Crystals of space group P-6m2 and their density of states near the Fermi level, Fermi velocity and mean nearest-neighbour distance

For each of 9 crystals of space group P-6m2, the density of states near the Fermi level, Fermi velocity and mean nearest-neighbour distance were calculated using PBE as implemented in Quantum ESPRESSO 7.5, and the results are collected in the following table.

| crystal | DOS within 0.2 eV of the Fermi level (states/eV per atom) | mean Fermi velocity (×10⁵ m/s) | mean nearest-neighbour distance (Å) |
|---|---|---|---|
| Fe2CoPd | 1.280 | 2.256 | 2.534 |
| Co2NiPd | 1.058 | 3.061 | 2.505 |
| Co3Pd | 1.026 | 2.897 | 2.496 |
| Ru3Mo | 0.979 | 4.655 | 2.680 |
| V2SeS | 0.723 | 2.006 | 2.489 |
| Cu3Mo | 0.658 | 5.046 | 2.592 |
| Ti2SeS | 0.602 | 2.403 | 2.516 |
| MnMoN2 | 0.514 | 1.726 | 2.124 |
| BaCdPt | 0.364 | 5.824 | 3.018 |

On the whole, the Fermi velocity tends to be higher where the mean nearest-neighbour distance is larger. Fe2CoPd and Co2NiPd depart from this trend: Fe2CoPd has the larger mean nearest-neighbour distance (2.534 Å against 2.505 Å), yet its Fermi velocity is lower (2.256 ×10⁵ m/s against 3.061 ×10⁵ m/s). The mean nearest-neighbour distance ranges from 2.124 Å for MnMoN2 to 3.018 Å for BaCdPt.